Table of maximum gap near the Fermi level and maximum atomic spin moment for point defects in crystals that contain sulfur

The table lists the maximum gap near the Fermi level and maximum atomic spin moment of 17 point defects in crystals that contain sulfur, calculated with HSEsol in VASP 6.6.1. The geometries were taken from an earlier relaxation with PBE.

\begin{tabular}{lrrrr}
\hline
crystal & crystal structure & defect & max. gap near the Fermi level (eV) & max. spin moment of an atom (μB) \\
\hline
MgCdS2 & P3m1 & Cu-doped, cell of 36 atoms & 1.64 & 0.504 \\
SiS2 & – & In-doped, sheet, cell of 24 atoms & 3.67 & 0.362 \\
La3AgSiS7 & P6\_3 & 7.14\% P & 1.89 & 0.318 \\
Mg2SeS & P3m1 & Sb-doped, cell of 36 atoms & 1.47 & 0.317 \\
SnSeS & C2 & As-doped, cell of 24 atoms & 0.44 & 0.294 \\
In2SeS & – & 11.1\% Sb, sheet & 1.28 & 0.260 \\
LaLuSO2 & P3m1 & Ca-doped, +1.5\% biaxial strain in the (0001) plane, cell of 35 atoms & 3.05 & 0.246 \\
MgHgS2 & R3m & Hg vacancy, cell of 27 atoms & 1.34 & 0.230 \\
CuHgSBr & Pmma & 12.5\% Se & 0.88 & 0.226 \\
CdZnS2 & P3m1 & Zn vacancy, cell of 35 atoms & 1.98 & 0.189 \\
Ge2SeS & – & 12.5\% Sb, sheet & 1.00 & 0.138 \\
Sc2CdS4 & I-4 & Pb-doped, cell of 35 atoms & 1.48 & 0.123 \\
CdHgSeS & R3m & Hg vacancy, cell of 27 atoms & 0.74 & 0.116 \\
MoSeS & – & Ta-doped, sheet, cell of 36 atoms & 1.33 & 0.108 \\
WS2 & – & P-doped, sheet, cell of 36 atoms & 1.83 & 0.094 \\
Bi2Te2S & – & Te-on-Bi antisite, sheet, cell of 35 atoms & 1.00 & 0.072 \\
KBiS2 & R-3m & Bi-on-K antisite, cell of 28 atoms & 1.67 & 0.000 \\
\hline
\end{tabular}

For Cu-doped MgCdS2, a maximum atomic spin moment of 0.504 μB is obtained, the largest in the table. The smallest, 0.000 μB, is obtained for the Bi-on-K antisite in KBiS2. A clear connection between the maximum atomic spin moment and the maximum gap near the Fermi level is not apparent in these data. If the table is divided, the 3 crystals that contain magnesium give a mean maximum atomic spin moment of 0.350 μB, and the others give 0.182 μB.